We calculated the formation energy and density of 14 crystals that contain fluorine with PBE+D3(BJ), using SIESTA 5.4.2, and list them in the following table.

```
crystal	structure	formation energy (eV/atom)	density (g/cm³)
Mg4H5F3	Imm2	-1.5651	2.10
BaAuTeF	P4/nmm	-1.9837	8.36
BaAgTeF	P4/nmm	-2.0950	6.65
NaPF4	Cmcm	-2.4582	2.36
Cs2CdClF3	Immm	-2.4705	4.47
KAgSiF6	F-43m	-2.6429	3.33
Li2SnF6	P-31m	-2.9705	4.16
NaBF4	Cmcm	-3.0810	2.55
CaPbF4	R-3m	-3.2645	5.65
Ca2BeF6	Immm	-3.4759	3.13
Ca2ZnF6	Immm	-3.4849	3.76
Ca2MgF6	Immm	-3.8945	3.20
CaF2	P4/mmm	-4.0167	3.17
CaF2	rutile	-4.1906	2.72
```

The formation energy is highest for Mg4H5F3, at -1.5651 eV/atom, and lowest for CaF2 (rutile), at -4.1906 eV/atom. The values of density scatter without a clear dependence on formation energy. Grouping the crystals by whether they contain calcium gives a mean formation energy of -3.7212 eV/atom for the 6 that do and -2.4084 eV/atom for the others.